# Calculated basal-plane thermal expansion coefficient at 300 K, elastic constant C44 and Young's modulus of crystals that contain germanium

The table below lists the calculated basal-plane thermal expansion coefficient at 300 K, elastic constant C44 and Young's modulus of 8 crystals that contain germanium. All values were obtained with PET-OMAD-S in UPET 0.3.1.

```
crystal            basal-plane thermal expansion coefficient at 300 K (×10⁻⁶/K)  C44 (GPa)  Young's modulus (GPa)
BaGe2 (CdI2 type)                                                         22.78       41.7                   70.1
BaAlGeH (P3m1)                                                             8.98       39.5                   85.0
Si2GeSn (P-4m2)                                                            1.94       46.2                   92.2
Si2Ge (P3m1)                                                               2.78       42.5                  119.1
Si3Ge (R3m)                                                                3.22       42.8                  120.5
Si7Ge (R3m)                                                                2.83       43.8                  123.6
MoGe2 (I4/mmm)                                                             9.40      126.3                  303.1
WSiGe (I4mm)                                                               7.67      151.7                  365.6
```

Of all entries, BaAlGeH shows the lowest elastic constant C44, 39.5 GPa, and WSiGe the highest, 151.7 GPa. When the crystals are compared pairwise, the one with the higher elastic constant C44 mostly has the higher Young's modulus too. An exception is found in Si2GeSn and Si3Ge. The elastic constant C44 is 46.2 GPa for Si2GeSn and 42.8 GPa for Si3Ge, so Si2GeSn has the higher elastic constant C44, while its Young's modulus, 92.2 GPa, is lower than that of Si3Ge, 120.5 GPa.